## Volumes per atom of selected crystals of space group P-43m

Calculation setup: LDA, code VASP. The table gives volumes per atom for 9 crystals of space group P-43m. Mean atomic mass is fixed by composition and is listed for reference, not as a result.

| crystal | mean atomic mass (u) | volume per atom (Å³) |
|---|---|---|
| H4BrN | 16.32 | 9.7 |
| GaAl3N4 | 25.84 | 10.5 |
| Si7Ge | 33.65 | 20.0 |
| Zr3SiO8 | 35.81 | 10.2 |
| Ga3AlN4 | 36.52 | 10.9 |
| MgZn3S4 | 43.59 | 19.3 |
| ZnCd3S4 | 66.36 | 22.6 |
| Zn3CdSe4 | 78.05 | 23.0 |
| Al3GaSb4 | 79.71 | 28.4 |

Sorting by mean atomic mass roughly sorts by volume per atom as well, with a higher mean atomic mass usually meaning a larger volume per atom. Ga3AlN4 goes against this: its mean atomic mass is higher than that of Si7Ge (36.52 u against 33.65 u), yet its volume per atom is smaller (10.9 Å³ against 20.0 Å³). The largest volume per atom in the table belongs to Al3GaSb4 (28.4 Å³), the smallest to H4BrN (9.7 Å³).